Here are 7 crystals of space group I4/mmm with their densities of states near the Fermi level, calculated with MGGAC using VASP. Relaxation of the structures was done earlier, with r2SCAN. Only the mean atomic mass is not a result of the calculations, since it follows from the formula.

| crystal | DOS within 0.2 eV of the Fermi level (states/eV per atom) | mean atomic mass (u) |
|---|---|---|
| CuPt3 | 1.17 | 162 |
| V3Pt4 | 0.87 | 133 |
| Pd8Mo | 0.81 | 105 |
| Nb3Pt4 | 0.59 | 151 |
| Hf3Pt4 | 0.58 | 188 |
| Ta3Pt4 | 0.45 | 189 |
| In | 0.42 | 115 |

- CuPt3 has the highest density of states near the Fermi level in the table, at 1.17 states/eV per atom, and In the lowest, at 0.42 states/eV per atom.
- No clear link shows up between the mean atomic mass and the density of states near the Fermi level in this set.
- The series V3Pt4 0.87 states/eV per atom, Nb3Pt4 0.59 states/eV per atom, Ta3Pt4 0.45 states/eV per atom replaces one element by the next one down its group, and each step lowers the density of states near the Fermi level.